### Calculated defect formation energy and gap between filled and empty levels for point defects in crystals that contain aluminium

The table lists defect formation energy and gap between filled and empty levels for 9 point defects in crystals that contain aluminium, calculated with PBE in GPAW.

| crystal | crystal structure | defect | defect formation energy (eV) | gap between filled and empty levels (eV) |
|---|---|---|---|---|
| AlIn3O6 | R3 | Cu interstitial, cell of 41 atoms | 3.54 | 0.000 |
| AlInO3 | P6_3/mmc | Al vacancy, cell of 29 atoms | 11.36 | 0.000 |
| AlIn3N4 | P3m1 | In vacancy (site 1 of 3), cell of 31 atoms | 5.83 | 0.000 |
| AlGa4As5 | Cm | As vacancy (site 5 of 5), cell of 29 atoms | 3.33 | 0.000 |
| Al6C3N2 | R-3m | C vacancy (4-fold site), cell of 32 atoms | 2.13 | 0.049 |
| Al2In3As3P2 | R3m | In-on-Al antisite (next to 3 As and 1 P), cell of 30 atoms | 0.49 | 0.278 |
| Al4Ga3As7 | R3m | Al-on-Ga antisite (site 1 of 3), cell of 42 atoms | -0.28 | 0.906 |
| Al2AsP | R3m | As-on-P antisite, cell of 28 atoms | 0.29 | 1.414 |
| Li2AlGaTe4 | I-4 | Al-on-Ga antisite, cell of 32 atoms | -0.33 | 1.785 |

Averaged over the 4 crystals that contain indium, the gap between filled and empty levels is 0.070 eV. The remaining entries average 0.831 eV. A larger gap between filled and empty levels tends to go with a lower defect formation energy in this set. Compare the As-on-P antisite in Al2AsP with the Al-on-Ga antisite in Al4Ga3As7: gap between filled and empty levels 1.414 eV and 0.906 eV, defect formation energy 0.29 eV and -0.28 eV. Here the larger gap between filled and empty levels comes with the higher defect formation energy. The defects are neutral. Their energies are for atoms exchanged with the pure elements.